# Table of mean nearest-neighbour distances for crystals that contain aluminium

This table holds calculated mean nearest-neighbour distances for 9 crystals that contain aluminium. The method was PET-MAD-S 1.6, run in UPET. Unlike the other columns, the mean atomic mass is fixed by the formula. It was not calculated.

\begin{tabular}{lrrr}
\hline
crystal & structure & mean atomic mass (u) & mean nearest-neighbour distance (Å) \\
\hline
Al3Ga2As3N2 & R3m & 47.3 & 2.1526 \\
AlIn2N3 & Imm2 & 49.8 & 1.9830 \\
TiTa2NbAl12 & Pmmm & 51.7 & 2.7073 \\
AlCu7 & R-3m & 59.0 & 2.5332 \\
GaAlAs2 & Cc & 61.6 & 2.4552 \\
Al3SbAs4 & P-43m & 62.8 & 2.5149 \\
Al7Pt3 & Im-3m & 77.4 & 2.5625 \\
AlIn3 & Cu3Au type & 92.9 & 3.2171 \\
LaAlTe3 & I-4m2 & 109.7 & 2.8649 \\
\hline
\end{tabular}

Crystals with a higher mean atomic mass mostly have a larger mean nearest-neighbour distance as well. Check Al3SbAs4 and TiTa2NbAl12 for yourself. Al3SbAs4 has the higher mean atomic mass (62.8 u, against 51.7 u for TiTa2NbAl12), yet its mean nearest-neighbour distance (2.5149 Å) is smaller than that of TiTa2NbAl12 (2.7073 Å). The mean nearest-neighbour distance is largest for AlIn3 and smallest for AlIn2N3. The values are 3.2171 Å and 1.9830 Å.